### Films with (001) faces that contain oxygen: ionisation energy, band gap and electron affinity

The ionisation energy, band gap and electron affinity given here for 10 films with (001) faces that contain oxygen are computed values. They come from HSE06@PBE calculations carried out with GPAW 26.7.0. Structural relaxation was done separately, using PBE.

\begin{tabular}{lrrrrr}
\hline
crystal & crystal structure & film & ionisation energy (eV) & band gap (eV) & electron affinity (eV) \\
\hline
Na2SO4(001) & Fddd & 9.4 Å & 8.327 & 6.40 & 1.9 \\
MgO(001) & rock salt & 17.0 Å & 6.530 & 5.15 & 1.4 \\
ZrO2(001) & I4\_1/amd & 10.8 Å & 7.148 & 5.09 & 2.1 \\
HfO2(001) & – & 8 Å, Hf at the surface & 6.474 & 4.78 & 1.7 \\
SiO2(001) & P4\_2/mnm & 8.1 Å & 8.275 & 4.40 & 3.9 \\
CaO(001) & rock salt & 9.7 Å & 5.313 & 4.27 & 1.0 \\
SrO(001) & rock salt & 10.4 Å & 4.830 & 3.77 & 1.1 \\
MgGeO3(001) & C2/c & 7.7 Å & 7.802 & 3.52 & 4.3 \\
GeO2(001) & P4\_2/mnm & 8.7 Å & 8.469 & 2.05 & 6.4 \\
SnO2(001) & Pbcn & 10.6 Å & 8.661 & 1.86 & 6.8 \\
\hline
\end{tabular}

Of all crystals listed, SnO2(001) has the highest ionisation energy (8.661 eV). SrO(001) has the lowest ionisation energy (4.830 eV). In this table, electron affinity and ionisation energy mostly rise together. A few crystals may depart from this. Compare MgGeO3(001) with Na2SO4(001). The electron affinity is 4.3 eV for MgGeO3(001) and 1.9 eV for Na2SO4(001). The ionisation energy, however, is 7.802 eV for MgGeO3(001) and 8.327 eV for Na2SO4(001), so that of MgGeO3(001) is lower.